**Band gaps of crystals that contain phosphorus**

The band gaps of 11 crystals that contain phosphorus were calculated with LDA in GPAW 26.7.0, and the results are collected in the following table. Prior to these calculations, all structures were relaxed with PBEsol. Of the quantities in the table, the mean atomic mass alone is fixed by the formula and is not a calculated result.

| crystal | structure | band gap (eV) | mean atomic mass (u) |
|---|---|---|---|
| Ca3BiAs2P | P-6m2 | 0.00 | 73 |
| In4As3P | P-43m | 0.00 | 89 |
| AlInSn4P2 | P-6m2 | 0.00 | 85 |
| Ta2AsP | Imm2 | 0.00 | 117 |
| HfPtSiP | P4/nmm | 0.00 | 108 |
| AlIn3P4 | P-43m | 1.10 | 62 |
| Al3InP4 | Amm2 | 1.27 | 40 |
| GaAlP2 | R3m | 1.45 | 40 |
| Al2GaP3 | Imm2 | 1.52 | 36 |
| Ca3PCl3 | Pm-3m | 1.57 | 37 |
| Ca3AsPO8 | R3m | 4.37 | 27 |

For the crystals that contain calcium, 3 in number, the band gap averages 1.98 eV. The others average 0.67 eV. A larger band gap is, for most entries, accompanied by a lower mean atomic mass. Compared with Al2GaP3, Ca3PCl3 combines a larger band gap (1.57 eV versus 1.52 eV) with a higher mean atomic mass (37 u versus 36 u), contrary to the tendency stated above.